Volume per atom and maximum atomic spin moment of crystals of space group C2/m

The table holds calculated volume per atom and maximum atomic spin moment. It covers 16 crystals of space group C2/m. The calculations used rev-vdW-DF2 in VASP.

| crystal | volume per atom (Å³) | max. spin moment of an atom (μB) |
|---|---|---|
| MnCdCl4 | 23.7 | 4.435 |
| MnSb2S4 | 22.7 | 4.191 |
| VMnS3 | 18.9 | 3.789 |
| FeC2S2N2 | 16.1 | 3.372 |
| Mn2P2CO2 | 12.6 | 3.246 |
| Mn2CN2O2 | 10.2 | 3.169 |
| MnBiTe3 | 29.9 | 2.919 |
| MnSbTe3 | 29.1 | 2.825 |
| MnBiSe3 | 24.7 | 2.792 |
| CrAsSe3 | 22.6 | 2.717 |
| MnAsTe3 | 27.3 | 2.658 |
| MnBiS3 | 21.6 | 2.576 |
| CdCoCl4 | 22.5 | 2.495 |
| VFe2Se4 | 18.6 | 2.305 |
| NiPbI4 | 35.2 | 1.238 |
| MoCl3 | 22.1 | 0.795 |

- In this table the volume per atom and the maximum atomic spin moment show no clear relation.
- Same volume per atom, nearly: 22.7 Å³ for MnSb2S4, 22.5 Å³ for CdCoCl4. The maximum atomic spin moment, however, is 4.191 μB and 2.495 μB.
- The maximum atomic spin moment ranges from 0.795 μB for MoCl3 to 4.435 μB for MnCdCl4.